**The volume per atom and density of crystals of three elements**

In this section we look at 8 crystals of three elements, whose volume per atom and density were calculated with rev-vdW-DF2 in VASP and are given in the table below. Only the mean atomic mass stands apart from the calculated values, because it is determined by the formula.

\begin{tabular}{lrrr}
\hline
crystal & mean atomic mass (u) & volume per atom (Å³) & density (g/cm³) \\
\hline
Ca3SnBr8 (P3m1) & 73.18 & 32.687 & 3.718 \\
Sn2AsI (Pmc2\_1) & 109.81 & 31.692 & 5.754 \\
Hf2TiSe6 (P-3m1) & 97.63 & 23.712 & 6.837 \\
MoSnO5 (P2\_1/m) & 42.09 & 12.653 & 5.524 \\
TiSi3C4 (P3m1) & 22.52 & 11.085 & 3.374 \\
H2SO3 (P1) & 13.68 & 10.855 & 2.093 \\
TaW2C3 (Amm2) & 97.44 & 10.779 & 15.011 \\
MgTiO3 (R-3) & 24.03 & 10.332 & 3.862 \\
\hline
\end{tabular}

The density is highest for TaW2C3, where it reaches 15.011 g/cm³, and lowest for H2SO3, where it comes to 2.093 g/cm³. The table suggests that the mean atomic mass generally follows the density: crystals whose density is higher mostly have a mean atomic mass that is higher too. TaW2C3 is one case that doesn't fit. Its density of 15.011 g/cm³ is higher than the 5.754 g/cm³ of Sn2AsI. Its mean atomic mass of 97.44 u is lower than the 109.81 u of Sn2AsI. Here Sn2AsI is less dense than TaW2C3 in spite of its heavier atoms. The explanation is the volume per atom, 31.692 Å³ for Sn2AsI against 10.779 Å³ for TaW2C3, since density is the mean atomic mass divided by this volume.